Gap between filled and empty levels, maximum atomic spin moment and distance to the site's neighbours in point defects in crystals that contain oxygen

Calculations with r2SCAN in VASP give the gap between filled and empty levels, maximum atomic spin moment and distance to the site's neighbours shown here. The set holds 15 point defects in crystals that contain oxygen.

```
crystal    crystal structure                                          defect  gap between filled and empty levels (eV)  max. spin moment of an atom (μB)  mean distance to neighbours (Å)
YAlO3                    R32                      Ca-doped, cell of 40 atoms                                     0.000                              0.06                            2.364
Li3NbO4                I-43m                       N-doped, cell of 32 atoms                                     1.107                              0.51                            2.288
MgMoO4                  P2/c                                         12.5% P                                     0.187                              0.76                            2.223
Ti2N2O                    Cc                                         8.33% C                                     0.795                              0.32                            2.113
ZrGeO4                I4_1/a                      Bi-doped, cell of 24 atoms                                     0.183                              0.18                            2.097
TiO2                    Imma  12.5% N, +3% biaxial strain in the (100) plane                                     0.775                              0.55                            2.021
Ni3TeO6                   R3                      Nb-doped, cell of 40 atoms                                     0.000                              1.67                            2.004
MgTiO3                   R-3                                        12.5% Nb                                     0.000                              0.14                            1.999
MnAl2O4               spinel                      Fe-doped, cell of 56 atoms                                     0.000                              4.44                            1.981
BeO                 wurtzite                                         2.78% P                                     0.000                              0.34                            1.973
TaPO5                   C2/c                      Sn-doped, cell of 28 atoms                                     1.471                              0.69                            1.922
SiCO4                   P2_1                      Al-doped, cell of 24 atoms                                     0.000                              0.21                            1.740
K2CdSe2O6               R-3m                      Al-doped, cell of 44 atoms                                     0.228                              0.27                            1.684
BaSnP2O8                C2/m                                          25% Si                                     0.284                              0.59                            1.619
RbSO2F                P2_1/m                                         12.5% H                                     1.655                              0.37                            1.369
```

Compare gap between filled and empty levels with maximum atomic spin moment. No clear pattern emerges in this table.